Crystals that contain zirconium: elastic constant C11, elastic constant C44, density and bulk modulus

The table lists elastic constant C11, elastic constant C44, density and bulk modulus for 7 crystals that contain zirconium, calculated with SevenNet-l3i5+D3(BJ) in SevenNet.

| crystal | C11 (GPa) | C44 (GPa) | density (g/cm³) | bulk modulus (GPa) |
|---|---|---|---|---|
| ZrHfPb2O6 (R3m) | 228.5 | 47 | 8.84 | 129.14 |
| BaZrO3 (I4/mcm) | 248.6 | 41 | 6.07 | 147.43 |
| ZrHfSiGeO8 (I-4m2) | 377.9 | 83 | 6.04 | 211.71 |
| ZrZnO3 (R3c) | 261.4 | 58 | 5.69 | 158.30 |
| Zr2SiGeO8 (I-4m2) | 366.1 | 80 | 4.91 | 206.69 |
| Zr2SeS3 (P3m1) | 109.7 | 11 | 4.33 | 39.34 |
| ZrS2 (CdI2 type) | 124.0 | 14 | 3.90 | 42.70 |

The largest value of bulk modulus is found for ZrHfSiGeO8, the smallest for Zr2SeS3. The two values are 211.71 GPa and 39.34 GPa. The ranking by elastic constant C11 reproduces the ranking by bulk modulus exactly.